Table of energy above the bulk and band gap for sheets that contain chlorine

Calculations with PBE+D3(BJ), carried out in the unnamed code, gave the energy above the bulk and band gap of 8 sheets that contain chlorine shown in the table.

| crystal | form | energy above the bulk (J/m²) | band gap (eV) |
|---|---|---|---|
| CdCl2 | 5 layers | 0.199 | 3.6 |
| LiBiBr2Cl2 | 5 layers | 0.244 | 2.6 |
| Zn2NCl | 2 layers | 0.377 | 0.0 |
| NiCl2 | 3 layers | 0.244 | 1.1 |
| NaNbCl6 | single layer | 0.220 | 2.3 |
| TaAsCl | 3 layers | 0.555 | 0.0 |
| YZrCl2 | 2 layers | 0.289 | 0.0 |
| AlCl3 | 2 layers | 0.190 | 5.3 |

The band gap tended to be smaller where the energy above the bulk was higher, with some exceptions. The trend was broken by LiBiBr2Cl2 and NaNbCl6: although the energy above the bulk was higher for LiBiBr2Cl2 (0.244 J/m²) than for NaNbCl6 (0.220 J/m²), the band gap of LiBiBr2Cl2 was larger, at 2.6 eV against 2.3 eV.